**Poisson's ratio, bulk modulus and transverse speed of sound for crystals that contain antimony**

For 11 crystals that contain antimony, unnamed-code calculations at the PBE level give the Poisson's ratio, bulk modulus and transverse speed of sound shown below.

```
crystal        structure  Poisson's ratio  bulk modulus (GPa)  transverse speed of sound (km/s)
B6Sb                R-3m             0.17               159.9                             5.649
Al4SbAsP2             Pm             0.26                67.5                             3.496
Ga4SbAsP2           Amm2             0.23                61.6                             2.912
Al3SbAs2              Pm             0.25                59.8                             3.047
InBSb2             P-4m2             0.30                55.1                             2.113
Al3In3Sb2As3P       P31m             0.27                53.4                             2.498
AlInSbP              R3m             0.27                52.9                             2.593
GaInSb2            P-4m2             0.26                40.2                             2.063
LaZnSbS           P4/nmm             0.35                37.4                             1.441
ZnCdSb4             F222             0.28                31.0                             1.636
Na3SbSe3S            R3m             0.35                17.9                             1.309
```

Bulk modulus ranges from 17.9 GPa for Na3SbSe3S to 159.9 GPa for B6Sb. As bulk modulus rises, transverse speed of sound mostly rises too. InBSb2 and AlInSbP break the pattern. The bulk modulus of InBSb2 is higher (55.1 GPa against 52.9 GPa), but its transverse speed of sound is lower (2.113 km/s against 2.593 km/s).